Calculated mean nearest-neighbour distance and surface energy of films with (010) faces

This data set lists the mean nearest-neighbour distance and surface energy of 13 films with (010) faces, all calculated with SevenNet-l3i5 in SevenNet.

| crystal | crystal structure | film | mean nearest-neighbour distance (Å) | surface energy (J/m²) |
|---|---|---|---|---|
| WP2(010) | Cmc2_1 | 5.5 Å | 2.32 | 0.611 |
| Ni2Ge(010) | Pnma | 3.8 Å | 2.36 | 1.358 |
| CoNiSi2(010) | Pmc2_1 | 5.7 Å | 2.18 | 2.536 |
| PtSi(010) | Pnma | 7.2 Å | 2.40 | 1.212 |
| SiGeO4(010) | Cmmm | 6.1 Å | 1.79 | 0.810 |
| HfMo(010) | Cmmm | 7.4 Å | 2.76 | 1.199 |
| Fe3CoNiPd(010) | Amm2 | 5.5 Å | 2.42 | 2.484 |
| TiNbO4(010) | Cmmm | 13.5 Å | 1.96 | 0.514 |
| MgSi(010) | P-1 | 17.3 Å | 2.57 | 0.460 |
| Sr2Si(010) | Pnma | 5.1 Å | 3.14 | 0.278 |
| FeAsSe(010) | P2_1/c | 8.7 Å | 2.32 | 0.904 |
| YNbO4(010) | C2/c | 5.5 Å | 1.94 | 0.965 |
| NiSb2(010) | Pnnm | 12.7 Å | 2.54 | 0.630 |

The surface energies do not follow the mean nearest-neighbour distances in any clear way across this set. The mean surface energy is 1.752 J/m² among the 4 crystals that contain nickel and 0.773 J/m² among the rest.